# Crystals of space group Pmm2: Young's modulus and Debye temperature

This exercise uses 10 crystals of space group Pmm2. Their Young's modulus and Debye temperature come from calculations with PBE in VASP.

\begin{tabular}{lrr}
\hline
crystal & Young's modulus (GPa) & elastic Debye temperature (K) \\
\hline
CaMgAsBr & 17 & 157.0 \\
Cd4TeSe2S & 40 & 181.2 \\
AlGaBiSb & 60 & 214.8 \\
MgZn2HgSe4 & 53 & 216.7 \\
AlGaIn2Sb4 & 58 & 218.3 \\
Al2GaInSb4 & 66 & 245.3 \\
Al3InSb2As2 & 76 & 286.7 \\
TaNb3P4 & 272 & 495.7 \\
YScIn2N4 & 228 & 516.4 \\
VWC2 & 474 & 642.9 \\
\hline
\end{tabular}

As a rule, the Debye temperature is higher in the crystals whose Young's modulus is higher. The rule is not strict. Compare AlGaBiSb and MgZn2HgSe4. The Young's modulus is higher for AlGaBiSb, 60 GPa against 53 GPa. Still, the Debye temperature of AlGaBiSb is lower, 214.8 K against 216.7 K. Of all the crystals, VWC2 has the highest Debye temperature. It is 642.9 K. At the other end stands CaMgAsBr, with 157.0 K.